Volume per atom, density of states near the Fermi level and density across a set of crystals of three elements

Calculated values of volume per atom, density of states near the Fermi level and density for 10 crystals of three elements are collected in the table. The calculations used r2SCAN in VASP 6.6.1. The mean atomic mass needs no calculation of the crystal, since the formula fixes it.

```
crystal            volume per atom (Å³)  DOS within 0.2 eV of the Fermi level (states/eV per atom)  density (g/cm³)  mean atomic mass (u)
SrPd2Sb2 (P4/nmm)                23.471                                                        0.4             7.70                 108.8
ZrTa3C4 (C2/m)                   11.556                                                        0.3            12.25                  85.3
NiRuMo (C2/m)                    13.303                                                        1.0            10.64                  85.2
TiW2Si3 (Cm)                     14.543                                                        0.3             9.51                  83.3
Hf3TiN4 (R-3m)                   11.042                                                        0.3            12.02                  79.9
ZnGeAs2 (R3m)                    22.779                                                        0.1             5.25                  72.0
Li2InSn (Heusler)                19.363                                                        0.3             5.30                  61.9
MgGeAs2 (R-3m)                   19.896                                                        0.5             5.15                  61.7
Ce2CuO4 (I4/mmm)                 13.336                                                        0.5             7.25                  58.3
Al2CuRu (Cmme)                   13.182                                                        0.5             6.88                  54.6
```

Looking at the volume per atom alone, the range runs from 11.042 Å³ for Hf3TiN4 to 23.471 Å³ for SrPd2Sb2. A tendency is clear: where the volume per atom is larger, the density is mostly lower. Against the trend, the density of SrPd2Sb2 (7.70 g/cm³) is higher than that of Li2InSn (5.30 g/cm³), even though the volume per atom of SrPd2Sb2 is larger, 23.471 Å³ against 19.363 Å³. In SrPd2Sb2 the atoms take up more room than in Li2InSn, yet SrPd2Sb2 is denser. The heavier average atom accounts for this: 108.8 u for SrPd2Sb2 against 61.9 u for Li2InSn, and density is mean atomic mass over volume per atom. TiW2Si3 and Al2CuRu also go against the tendency. The volume per atom of TiW2Si3 is larger, 14.543 Å³ compared with 13.182 Å³, but the density of TiW2Si3 is higher, 9.51 g/cm³ compared with 6.88 g/cm³. Comparing mean atomic masses, 83.3 u for TiW2Si3 and 54.6 u for Al2CuRu, shows why TiW2Si3 is the denser crystal despite its larger volume per atom. Density is mean atomic mass divided by volume per atom, and here the mass difference wins. For NiRuMo and Ce2CuO4, similar values of volume per atom, 13.303 Å³ and 13.336 Å³, come with distinct values of density, 10.64 g/cm³ and 7.25 g/cm³.